Listed below are 9 point defects in crystals that contain niobium. Their outward shift of the neighbours and maximum shift of a host atom were calculated in UPET 0.3.1 with PET-OMAD-S.

| crystal | crystal structure | defect | mean outward shift of neighbours (Å) | max. shift of a host atom (Å) |
|---|---|---|---|---|
| Ti4Nb3Al9 | P4/mmm | Ti-on-Al antisite (next to 8 Al and 4 Ti), cell of 32 atoms | 0.015 | 0.1 |
| TiNbSi4 | Amm2 | Nb-on-Ti antisite, cell of 30 atoms | 0.029 | 0.0 |
| HfTi2NbN4 | C2/m | Hf-on-Ti antisite, cell of 32 atoms | 0.030 | 0.1 |
| Nb2WCN2 | P3m1 | N vacancy (next to 6 Nb), cell of 23 atoms | 0.006 | 0.0 |
| Ti3NbSi4 | Pmmm | Si vacancy (site 2 of 2), cell of 31 atoms | -0.031 | 0.2 |
| TaNbN2 | Amm2 | Ta vacancy, +3% biaxial strain in the (11-20) plane, cell of 31 atoms | 0.107 | 0.2 |
| NbW | Cmmm | Nb vacancy, cell of 31 atoms | -0.056 | 0.1 |
| TaNbP2 | Cm | P vacancy (site 6 of 6), cell of 35 atoms | -0.005 | 0.0 |
| NbPS | Immm | P vacancy, cell of 29 atoms | 0.010 | 0.2 |

Outward shift of the neighbours ranges from -0.056 Å for the Nb vacancy in NbW to 0.107 Å for the Ta vacancy in TaNbN2. No clear link between outward shift of the neighbours and maximum shift of a host atom appears here.